Listed below are 15 crystals of 5 elements with their minimum direct gaps. The values were calculated in Quantum ESPRESSO at the AM05 level. The calculations used structures previously relaxed with r2SCAN. The column of mean atomic mass was derived from the formulas alone.

| crystal | minimum direct gap (eV) | mean atomic mass (u) |
|---|---|---|
| HfIn4Si2GeO14 (Cm) | 2.5 | 45.03 |
| NaCdAgSiS4 (I-4) | 1.8 | 49.95 |
| Mg3ZnSi2Ge2O12 (P1) | 3.3 | 26.59 |
| LaTaSiGeO8 (I-4m2) | 3.1 | 45.71 |
| NaLaHfTiO6 (F-43m) | 2.4 | 48.43 |
| CdAgAuSiS4 (I-4) | 0.6 | 71.70 |
| TaAlSiGeO8 (I-4m2) | 4.0 | 36.39 |
| NaScHfTiO6 (F-43m) | 1.2 | 39.03 |
| HfGa4Si2GeO14 (Cm) | 2.9 | 36.83 |
| Mg3ZnSi2Sn2O12 (P1) | 2.6 | 31.19 |
| NaHfTiBiO6 (F-43m) | 1.3 | 55.43 |
| Mg3Ti2ZnSi2O12 (P1) | 3.6 | 24.11 |
| K2SnBiAsS6 (P3) | 1.5 | 61.20 |
| CdCuAgSiS4 (I-4) | 0.9 | 55.02 |
| LiCdAgSiS4 (I-4) | 1.9 | 47.94 |

In most cases, a higher mean atomic mass went with a smaller minimum direct gap. One counterexample was NaLaHfTiO6, whose mean atomic mass of 48.43 u was higher than that of NaScHfTiO6, at 39.03 u. Its minimum direct gap, 2.4 eV, was nevertheless larger than the 1.2 eV found for NaScHfTiO6. A mean minimum direct gap of 3.2 eV was found for the 5 crystals that contain germanium, compared with 1.8 eV for the remaining ones.